Using MACE with MACE-MPA-0, mean nearest-neighbour distance and formation energy were calculated for 13 crystals of three elements. The table gives the results. The column for mean atomic mass is taken from the formula of each crystal.

| crystal | structure | mean nearest-neighbour distance (Å) | formation energy (eV/atom) | mean atomic mass (u) |
|---|---|---|---|---|
| NbGeO4 | Cmmm | 1.9585 | -2.1613 | 38.26 |
| Ag3AuSn4 | C2/m | 2.8481 | -0.0363 | 124.43 |
| Cd3Se2S | R3 | 2.6315 | -0.6385 | 87.87 |
| Zr3GeO8 | I-42m | 1.9701 | -3.1013 | 39.52 |
| ScAl2P3 | P-6m2 | 2.5408 | -0.6782 | 31.97 |
| Ta2WN3 | P-6 | 2.0478 | -0.7081 | 97.96 |
| Zr3NbO8 | Pmmm | 2.2025 | -3.2011 | 41.21 |
| ZrCrN2 | R-3m | 2.1457 | -1.0032 | 42.81 |
| CaZnO2 | R-3m | 2.2647 | -2.2264 | 34.36 |
| Ti2AlRu | P4/mmm | 2.6999 | -0.5055 | 55.95 |
| LuY3O6 | Cm | 2.2570 | -3.6724 | 53.77 |
| NbAlN2 | P-3m1 | 2.1013 | -1.0121 | 36.98 |
| GdHgPb | P6_3/mmc | 3.1690 | -0.3207 | 188.35 |

Crystals with a larger mean nearest-neighbour distance mostly have a higher formation energy as well, though not in every case. CaZnO2 and Ta2WN3 go against this: CaZnO2 has the larger mean nearest-neighbour distance (2.2647 Å against 2.0478 Å), yet its formation energy is lower, -2.2264 eV/atom against -0.7081 eV/atom. Between NbGeO4 (1.9585 Å) and GdHgPb (3.1690 Å) lies the whole spread of mean nearest-neighbour distance in this table.